The table holds calculated minimum direct gaps. It covers 9 crystals of space group P6_3/mmc that contain oxygen. The method is HSE06@PBE, and the program is GPAW. The input structures had been relaxed with PBE. The column of mean atomic mass comes from the chemical formula alone.

| crystal | minimum direct gap (eV) | mean atomic mass (u) |
|---|---|---|
| LaAlO3 | 4.9 | 42.78 |
| LaAgO2 | 4.4 | 69.69 |
| YAgO2 | 4.3 | 57.19 |
| KLiO | 4.1 | 20.68 |
| GaBiO3 | 3.0 | 65.34 |
| Zn4AlInO7 | 2.9 | 39.64 |
| NaBiO2 | 2.8 | 65.99 |
| LiNbO2 | 2.4 | 32.96 |
| InAgO2 | 2.3 | 63.67 |

Knowing the minimum direct gap of a crystal here says little about its mean atomic mass. The minimum direct gap ranges from 2.3 eV for InAgO2 to 4.9 eV for LaAlO3.